Point defects in crystals that contain germanium compared by maximum atomic spin moment and gap between filled and empty levels

This memo covers 6 point defects in crystals that contain germanium. Their maximum atomic spin moment and gap between filled and empty levels come from PBEsol+D3(BJ) calculations run in SIESTA 5.4.2 and are given in the table that follows. Before these calculations, all structures had been relaxed with PBE.

\begin{tabular}{lrrrr}
\hline
crystal & crystal structure & defect & max. spin moment of an atom (μB) & gap between filled and empty levels (eV) \\
\hline
GeSnO4 & Cmmm & N-doped, cell of 24 atoms & 0.70 & 0.41 \\
SiGeN2O & Cm & Ge vacancy, −1.5\% biaxial strain in the (001) plane, cell of 34 atoms & 0.76 & 0.32 \\
Ge2SiN4 & P2\_1/m & C-doped, cell of 28 atoms & 0.71 & 0.29 \\
Si5GeN8 & Pm & C-doped, cell of 28 atoms & 0.67 & 0.23 \\
Mg2SiGeN4 & Pc & Bi-doped, cell of 32 atoms & 0.28 & 0.09 \\
MgZnGe2O6 & R3 & Ge vacancy (site 1 of 2), cell of 39 atoms & 0.56 & 0.00 \\
\hline
\end{tabular}

The largest maximum atomic spin moment in the table belongs to the Ge vacancy in SiGeN2O, and the smallest maximum atomic spin moment belongs to Bi-doped Mg2SiGeN4. Sorting by maximum atomic spin moment and by gap between filled and empty levels gives broadly similar orders, since crystals with a larger maximum atomic spin moment tend to have a larger gap between filled and empty levels. A counterexample: the Ge vacancy in SiGeN2O (maximum atomic spin moment 0.76 μB, gap between filled and empty levels 0.32 eV) and N-doped GeSnO4 (maximum atomic spin moment 0.70 μB, gap between filled and empty levels 0.41 eV). The maximum atomic spin moment of the Ge vacancy in SiGeN2O is larger, yet its gap between filled and empty levels is smaller.